Listed here are 7 point defects in crystals that contain lutetium together with their maximum shift of a host atom, defect formation energy and outward shift of the neighbours, as calculated in SevenNet 0.13.0 at the SevenNet-l3i5 level.

```
crystal     crystal structure                                                    defect  max. shift of a host atom (Å)  defect formation energy (eV)  mean outward shift of neighbours (Å)
LaLuY2O6                 P3m1          La-on-Y antisite (4-fold site), cell of 30 atoms                          0.086                          0.35                                  0.07
Ba2LuCu3O6             P4/mmm                 O vacancy (5-fold site), cell of 47 atoms                          0.162                          3.94                                 -0.16
LuScTa2O8                  C2                 O vacancy (site 2 of 4), cell of 23 atoms                          0.186                          6.25                                 -0.02
LuPO4                I4_1/amd                               O vacancy, cell of 35 atoms                          0.197                          4.97                                 -0.17
La2LuYO6                   Pm  O vacancy (next to 1 La, 2 Lu and 1 Y), cell of 29 atoms                          0.289                          6.58                                  0.16
LuAl3O6                    R3                Al vacancy (site 2 of 3), cell of 39 atoms                          0.310                         11.02                                  0.23
Lu4NbAlO10                 Cc                O vacancy (site 5 of 10), cell of 31 atoms                          1.078                          5.98                                  0.20
```

Of the crystals listed, the O vacancy in Lu4NbAlO10 has the largest maximum shift of a host atom (1.078 Å) and the La-on-Y antisite in LaLuY2O6 the smallest (0.086 Å). As a rule, though not always, a higher defect formation energy comes with a larger maximum shift of a host atom. Compare the O vacancy in La2LuYO6 and the O vacancy in Lu4NbAlO10: the defect formation energy is higher for the O vacancy in La2LuYO6 (6.58 eV as opposed to 5.98 eV), yet the maximum shift of a host atom of the O vacancy in La2LuYO6 is smaller, at 0.289 Å against 1.078 Å.

The defects are neutral, and their energies are for atoms exchanged with the pure elements.